# Mean nearest-neighbour distance and density for a set of crystals of space group I4/mmm

Calculations with PBE in the unnamed plane-wave code were carried out for 13 crystals of space group I4/mmm. The table gives the resulting mean nearest-neighbour distance and density. The mean atomic mass is derived from the formula alone and does not come from the calculations.

```
crystal      mean nearest-neighbour distance (Å)  density (g/cm³)  mean atomic mass (u)
W                                          2.689             18.5                   184
ZrTa2N3                                    2.204             12.3                    83
Hf2NbN3                                    2.212             11.8                    82
Mo                                         2.637              9.9                    96
Tl2CuPb2O6                                 2.117              9.5                    89
LaPd2P2                                    2.552              7.7                    83
MgPb2F6                                    2.221              7.2                    61
BaAg2As2                                   2.860              7.0                   101
SrAg2As2                                   2.817              6.6                    91
Ba2Hf2S5O                                  2.560              5.8                    81
CsAuBr3                                    2.788              5.1                   114
Rb5Ca2As3                                  3.416              3.3                    73
Na4CaTe2Cl2                                2.841              3.0                    51
```

The density and the mean nearest-neighbour distance tend to move in opposite directions: where the density is higher, the mean nearest-neighbour distance is mostly smaller. Comparing W with Tl2CuPb2O6 gives a counterexample. The density is higher for W (18.5 g/cm³ against 9.5 g/cm³), while the mean nearest-neighbour distance is larger (2.689 Å against 2.117 Å). The mean nearest-neighbour distance ranges from 2.117 Å for Tl2CuPb2O6 to 3.416 Å for Rb5Ca2As3.